# Values of band gap and effective hole mass in crystals that contain tin

For 19 crystals that contain tin, we calculated the band gap and effective hole mass with LDA, using SIESTA. The results are collected in the table below. All structures were taken from an earlier relaxation with r2SCAN. The mean atomic mass listed alongside is simply derived from each formula.

<table>
<tr><th>crystal</th><th>structure</th><th>band gap (eV)</th><th>hole mass (mₑ)</th><th>mean atomic mass (u)</th></tr>
<tr><td>SnSiO4</td><td>P321</td><td>2.262</td><td>1.44</td><td>35.1</td></tr>
<tr><td>SiGe2SnO8</td><td>Cmmm</td><td>1.626</td><td>1.38</td><td>35.0</td></tr>
<tr><td>ZnSn2Pb3S6</td><td>P4mm</td><td>0.308</td><td>0.15</td><td>93.1</td></tr>
<tr><td>SnO2</td><td>rutile</td><td>0.753</td><td>1.40</td><td>50.2</td></tr>
<tr><td>ZnAg2SnS4</td><td>Pmn2_1</td><td>0.364</td><td>0.24</td><td>66.0</td></tr>
<tr><td>Mg2Ag4GeSnSe8</td><td>C2</td><td>0.319</td><td>0.16</td><td>81.4</td></tr>
<tr><td>SnSiO4</td><td>C222_1</td><td>2.947</td><td>3.34</td><td>35.1</td></tr>
<tr><td>Mg2GeSnO4</td><td>Cm</td><td>1.742</td><td>0.67</td><td>38.0</td></tr>
<tr><td>Ba3Hf2SnO9</td><td>P-3m1</td><td>4.189</td><td>1.14</td><td>68.8</td></tr>
<tr><td>LiSn2BiO6</td><td>R3</td><td>1.921</td><td>1.69</td><td>54.9</td></tr>
<tr><td>Ba3HfSn2O9</td><td>P-3m1</td><td>2.289</td><td>1.08</td><td>64.8</td></tr>
<tr><td>ZrSnO4</td><td>Pnc2</td><td>2.906</td><td>2.29</td><td>45.7</td></tr>
<tr><td>Ti3SnPb2O9</td><td>P4/mmm</td><td>1.299</td><td>0.43</td><td>54.7</td></tr>
<tr><td>Zn5SnTe6</td><td>P3m1</td><td>0.353</td><td>0.32</td><td>100.9</td></tr>
<tr><td>Li2SnO3</td><td>Cmc2_1</td><td>2.160</td><td>1.26</td><td>30.1</td></tr>
<tr><td>ZrSnO3</td><td>P4mm</td><td>1.270</td><td>0.52</td><td>51.6</td></tr>
<tr><td>Mg2SnF6</td><td>P-62m</td><td>3.925</td><td>2.93</td><td>31.3</td></tr>
<tr><td>TiSnPb2O6</td><td>Fm-3m</td><td>2.537</td><td>0.78</td><td>67.7</td></tr>
<tr><td>Zr2SnPbO6</td><td>Pmm2</td><td>1.477</td><td>0.57</td><td>60.4</td></tr>
</table>

Broadly, where the band gap is larger, the effective hole mass is larger too. One exception is given by Mg2GeSnO4 and SnO2: the band gap is larger for Mg2GeSnO4 (1.742 eV) than for SnO2 (0.753 eV), while the effective hole mass is smaller for Mg2GeSnO4 (0.67 mₑ) than for SnO2 (1.40 mₑ). SnSiO4 (C222_1) has the largest effective hole mass in the table, at 3.34 mₑ, and ZnSn2Pb3S6 has the smallest effective hole mass, at 0.15 mₑ. Of the crystals listed, 3 contain zinc. Their effective hole mass averages 0.24 mₑ, against 1.32 mₑ for the remaining ones.

The calculations do not establish that every crystal in this set can be made. Some exist only on paper.